# Films with (001) faces, with calculated density of states near the Fermi level and work function

This table lists the density of states near the Fermi level and work function of 8 films with (001) faces. All values were calculated with PBE+D3(BJ) in GPAW. The structures used here are not relaxed with the same method. They were relaxed earlier with PBEsol.

| crystal | crystal structure | film | DOS within 0.2 eV of the Fermi level (states/eV per atom) | work function (eV) |
|---|---|---|---|---|
| Sr4AuHgC2(001) | – | 10 Å, Hg at the surface | 1.080 | 2.83 |
| Sr2AuC(001) | – | 10 Å, Au at the surface | 0.976 | 2.86 |
| Li2AgSn2(001) | I4_1/amd | 19.8 Å | 0.379 | 3.90 |
| CsO2(001) | I4/mmm | 17.9 Å | 2.187 | 4.11 |
| ZnBeHg2(001) | P2_1 | 6.3 Å | 0.465 | 4.21 |
| Cu2AuSn(001) | Cmcm | 4.4 Å | 0.488 | 4.26 |
| ZnSnSb2(001) | P-4m2 | 18.8 Å | 0.276 | 4.34 |
| Cu2Au(001) | – | 11 Å, Au at the surface | 0.295 | 5.01 |

- The highest density of states near the Fermi level here is that of CsO2(001), 2.187 states/eV per atom, and the lowest is that of ZnSnSb2(001), 0.276 states/eV per atom.
- As a rule, the work function is smaller where the density of states near the Fermi level is higher. This is a tendency, not a strict law.
- Compare CsO2(001) with Sr2AuC(001). Although CsO2(001) has the higher density of states near the Fermi level (2.187 states/eV per atom, against 0.976 states/eV per atom), its work function of 4.11 eV is larger than the 2.86 eV of Sr2AuC(001).
- Averaging the density of states near the Fermi level over the 3 crystals that contain tin gives 0.381 states/eV per atom. The same average over the other crystals gives 1.001 states/eV per atom.